## Calculated surface energy and mean nearest-neighbour distance for films that contain boron

Below are the surface energy and mean nearest-neighbour distance of 8 films that contain boron. All values were calculated with LDA using Quantum ESPRESSO.

```json
[
  {"crystal": "Re2B(101)", "crystal structure": "I4/mcm", "film": "5.2 Å", "surface energy (J/m²)": 3.68, "mean nearest-neighbour distance (Å)": 2.2277},
  {"crystal": "FeB(001)", "crystal structure": "Pnma", "film": "5.9 Å", "surface energy (J/m²)": 3.60, "mean nearest-neighbour distance (Å)": 1.8721},
  {"crystal": "NiMo2B2(010)", "crystal structure": "Immm", "film": "6.7 Å", "surface energy (J/m²)": 3.57, "mean nearest-neighbour distance (Å)": 2.0164},
  {"crystal": "TiB(001)", "crystal structure": "Pnma", "film": "6.7 Å", "surface energy (J/m²)": 3.56, "mean nearest-neighbour distance (Å)": 1.9836},
  {"crystal": "Ta2Nb2BC(10-10)", "crystal structure": "P-3m1", "film": "10.8 Å", "surface energy (J/m²)": 3.53, "mean nearest-neighbour distance (Å)": 2.1675},
  {"crystal": "MoB(110)", "crystal structure": "I4_1/amd", "film": "4.4 Å", "surface energy (J/m²)": 3.21, "mean nearest-neighbour distance (Å)": 2.0028},
  {"crystal": "NbBO4(110)", "crystal structure": "I4_1/amd", "film": "8.7 Å", "surface energy (J/m²)": 1.81, "mean nearest-neighbour distance (Å)": 1.5551},
  {"crystal": "InBP2(11-20)", "crystal structure": "R3m", "film": "7.2 Å", "surface energy (J/m²)": 0.35, "mean nearest-neighbour distance (Å)": 2.0669}
]
```

At the top end of the mean nearest-neighbour distance column is Re2B(101) (2.2277 Å), and at the bottom end is NbBO4(110) (1.5551 Å). Across these crystals, the mean nearest-neighbour distance does not follow the surface energy in any obvious direction.